Crystals of space group I4/mmm and their calculated density and mean nearest-neighbour distance

In the table below are the density and mean nearest-neighbour distance of 10 crystals of space group I4/mmm. These values were not taken from elsewhere but calculated by us with HSE06 in the unnamed plane-wave code. The mean atomic mass in the table is not a result of the calculations but follows directly from the formula.

```
crystal   mean atomic mass (u)  density (g/cm³)  mean nearest-neighbour distance (Å)
Sr2TiO4                   41.0             5.04                                 2.10
Y2SeO2                    57.8             5.46                                 2.43
BaO2                      56.4             5.66                                 1.87
AlCu2                     51.4             6.73                                 2.55
AlAg2                     80.9             8.09                                 2.75
Ag3Pt                    129.7            12.76                                 2.87
AlAu2                    140.3            14.20                                 2.73
Fe2PdPt5                 149.2            16.88                                 2.74
AgPt3                    173.3            18.48                                 2.78
PdPt3                    172.9            19.12                                 2.75
```

The largest mean nearest-neighbour distance in the table belongs to Ag3Pt (2.87 Å), and the smallest to BaO2 (1.87 Å). Looking across the table, the mean nearest-neighbour distance and the density mostly move together, so that a larger mean nearest-neighbour distance usually comes with a higher density. This tendency does not hold everywhere. Ag3Pt has a larger mean nearest-neighbour distance than PdPt3 (2.87 Å against 2.75 Å), yet its density of 12.76 g/cm³ is lower than the 19.12 g/cm³ of PdPt3. A further exception appears in the comparison of AlAg2 with AlAu2, where the larger mean nearest-neighbour distance belongs to AlAg2 (2.75 Å as opposed to 2.73 Å) even though the density of AlAg2, 8.09 g/cm³, is lower than that of AlAu2, 14.20 g/cm³. AlAg2 and AlAu2 have almost the same mean nearest-neighbour distance (2.75 Å and 2.73 Å), yet their density differs clearly, at 8.09 g/cm³ and 14.20 g/cm³.